# Net spin moment per atom and band gap on the k-point mesh of crystals of space group R-3 that contain oxygen

For 6 crystals of space group R-3 that contain oxygen, the table reports the net spin moment per atom and band gap on the k-point mesh, computed at the PBE+U level in VASP. A gap below 0.1 eV counts as zero.

```
crystal	net moment per atom (μB)	gap on the k-point mesh (eV)
CaV2Ni2O8	0.0	3.2
BaV2Mn2O8	0.0	2.7
La2CoNiO6	0.3	0.9
NaCoAsO4	0.4	2.2
NaTi6Mn2O13	0.6	0.0
Mn4Ni3PbO12	0.9	0.0
```

The band gap on the k-point mesh and the net spin moment per atom broadly move in opposite directions: where the band gap on the k-point mesh is larger, the net spin moment per atom is usually smaller. One case that departs from this is NaCoAsO4, whose band gap on the k-point mesh of 2.2 eV exceeds the 0.9 eV of La2CoNiO6, while its net spin moment per atom of 0.4 μB is larger than the 0.3 μB of La2CoNiO6.